## Calculated density and mean nearest-neighbour distance for crystals of two elements

We calculated the density and mean nearest-neighbour distance of 7 crystals of two elements with mBEEF, using VASP, and the results are collected in the table. Unlike the other columns, the mean atomic mass needs no calculation beyond the chemical formula.

```
crystal               density (g/cm³)  mean nearest-neighbour distance (Å)  mean atomic mass (u)
SiO2 (P3_221)                     2.6                                1.605                    20
Ti5Si3 (P6_3/mcm)                 4.4                                2.552                    40
Al2Cu (P2_1/m)                    4.6                                2.571                    39
Ti3Ru (Cmcm)                      6.6                                2.634                    61
TiW3 (Fm-3m)                     16.2                                2.711                   150
BaO (NiAs type)                   6.1                                2.749                    77
Rb2Se (antifluorite)              3.1                                3.506                    83
```

The mean nearest-neighbour distance and the mean atomic mass tend to move together. A larger mean nearest-neighbour distance usually comes with a higher mean atomic mass, but not in every case. One exception is Al2Cu compared with Ti5Si3. Although the mean nearest-neighbour distance of Al2Cu is larger, at 2.571 Å against 2.552 Å, its mean atomic mass of 39 u is lower than the 40 u of Ti5Si3. No crystal in the table exceeds Rb2Se in mean nearest-neighbour distance, which reaches 3.506 Å there, and none falls below SiO2, at 1.605 Å.